For 9 crystals that contain magnesium, the table gives the density, volume per atom and formation energy as calculated with SevenNet-0 in SevenNet. We take the mean atomic mass from the formula, not from the calculations.

<table>
<tr><th>crystal</th><th>structure</th><th>density (g/cm³)</th><th>volume per atom (Å³)</th><th>formation energy (eV/atom)</th><th>mean atomic mass (u)</th></tr>
<tr><td>MgO</td><td>P6_3mc</td><td>2.720</td><td>12.3</td><td>−2.63</td><td>20</td></tr>
<tr><td>MgSnAs2</td><td>I-42d</td><td>4.240</td><td>28.7</td><td>−0.33</td><td>73</td></tr>
<tr><td>MgPb4Se2S3</td><td>Cm</td><td>6.931</td><td>26.5</td><td>−0.69</td><td>111</td></tr>
<tr><td>MgPb4Te2Se3</td><td>Cm</td><td>7.348</td><td>30.4</td><td>−0.60</td><td>135</td></tr>
<tr><td>SrMgF4</td><td>Cmc2_1</td><td>3.734</td><td>13.9</td><td>−3.69</td><td>31</td></tr>
<tr><td>MgZn2Te3</td><td>P3m1</td><td>4.781</td><td>31.1</td><td>−0.63</td><td>90</td></tr>
<tr><td>LiMg14Sn</td><td>Amm2</td><td>2.135</td><td>22.6</td><td>−0.04</td><td>29</td></tr>
<tr><td>MgF2</td><td>fluorite</td><td>3.287</td><td>10.5</td><td>−3.34</td><td>21</td></tr>
<tr><td>CaMgCdO3</td><td>C2/m</td><td>4.230</td><td>14.7</td><td>−2.17</td><td>37</td></tr>
</table>

At the top of the range for formation energy stands LiMg14Sn with −0.04 eV/atom. At the bottom stands SrMgF4 with −3.69 eV/atom. In most cases, a higher formation energy goes together with a larger volume per atom. Compare LiMg14Sn with MgZn2Te3: LiMg14Sn has the higher formation energy, −0.04 eV/atom against −0.63 eV/atom, while its volume per atom of 22.6 Å³ is smaller than the 31.1 Å³ of MgZn2Te3.